For 8 crystals that contain lanthanum, PBE calculations in VASP 6.6.1 yield the minimum optical phonon frequency, maximum zone-centre phonon frequency without LO shift and volume per atom shown in the table.

| crystal | structure | min. optical phonon at Γ (cm⁻¹) | max. phonon at Γ, no LO shift (cm⁻¹) | volume per atom (Å³) |
|---|---|---|---|---|
| CsLaHf2O6 | P4/mmm | −72.57 | 735.98 | 14.5 |
| LaScAl2O6 | I-42m | −207.96 | 745.66 | 10.4 |
| LaBiS3 | P3m1 | 51.99 | 247.99 | 26.5 |
| LaScF6 | P2/m | −221.43 | 467.98 | 15.2 |
| LaAgTeSe | P2_1/c | 40.05 | 164.61 | 27.1 |
| LaScBi2O6 | R3 | 69.49 | 558.12 | 16.0 |
| LaSc3O6 | R3 | 112.38 | 633.48 | 13.0 |
| LaYAl2O6 | P-3m1 | 98.15 | 855.07 | 12.9 |

At 27.1 Å³, the volume per atom of LaAgTeSe is the largest in the set. LaScAl2O6 has the smallest, 10.4 Å³. In general, where the volume per atom is larger, the maximum zone-centre phonon frequency without LO shift is lower.

CsLaHf2O6 and LaSc3O6 go the other way. CsLaHf2O6 has the larger volume per atom, 14.5 Å³ against 13.0 Å³, and still its maximum zone-centre phonon frequency without LO shift is higher, 735.98 cm⁻¹ against 633.48 cm⁻¹. The 5 crystals that contain oxygen have a mean volume per atom of 13.4 Å³, the others 22.9 Å³.

The phonon table reports each imaginary frequency with a minus sign. This signals that the structure, in this form, is not stable.